**Computed maximum gap near the Fermi level and substitution energy of copper-doped crystals**

For 12 copper-doped crystals, the maximum gap near the Fermi level and substitution energy given here were obtained from calculations with PBE, performed in GPAW.

| crystal | crystal structure | defect | max. gap near the Fermi level (eV) | substitution energy (eV) |
|---|---|---|---|---|
| MgF2 | Imma | Cu-doped, cell of 24 atoms | 3.71 | 6.33 |
| ZrHfO4 | P-4m2 | Cu-doped, cell of 24 atoms | 3.26 | 11.68 |
| K6BrCl5 | P2/m | Cu-doped, cell of 24 atoms | 2.89 | 3.64 |
| Mg4ZnO5 | R-3m | Cu-doped, cell of 40 atoms | 1.80 | 2.15 |
| ZnWO4 | P2/c | Cu-doped, cell of 24 atoms | 1.61 | 2.30 |
| CaH2 | Pnma | Cu-doped, cell of 24 atoms | 1.22 | 3.14 |
| MgZnO2 | R-3m | Cu-doped, −1.6% biaxial strain in the (0001) plane, cell of 28 atoms | 1.13 | 4.97 |
| VCdAgO4 | Pnma | Cu-doped, cell of 28 atoms | 1.03 | 0.02 |
| Ag3BrCl2 | Immm | Cu-doped, cell of 30 atoms | 0.92 | 0.16 |
| Zn3CdSe4 | P-43m | Cu-doped, cell of 32 atoms | 0.82 | 1.31 |
| Zn6TeS5 | P3m1 | Cu-doped, cell of 36 atoms | 0.63 | 1.09 |
| ZnCdHgS3 | P3m1 | Cu-doped, +2% biaxial strain in the (0001) plane, cell of 24 atoms | 0.36 | 1.71 |

The table shows a tendency for the substitution energy to increase along with the maximum gap near the Fermi level, such that crystals with a larger maximum gap near the Fermi level mostly have a higher substitution energy. A counterexample is provided by Cu-doped VCdAgO4 and Cu-doped ZnCdHgS3. With a maximum gap near the Fermi level of 1.03 eV, Cu-doped VCdAgO4 exceeds the 0.36 eV of Cu-doped ZnCdHgS3 in this respect, yet its substitution energy is lower: 0.02 eV, as opposed to 1.71 eV for Cu-doped ZnCdHgS3. Among the crystals in the table, Cu-doped MgF2 has the largest maximum gap near the Fermi level, at 3.71 eV, and Cu-doped ZnCdHgS3 has the smallest maximum gap near the Fermi level, at 0.36 eV.

All defects considered are neutral, with energies given relative to the pure elements as the source and sink of atoms.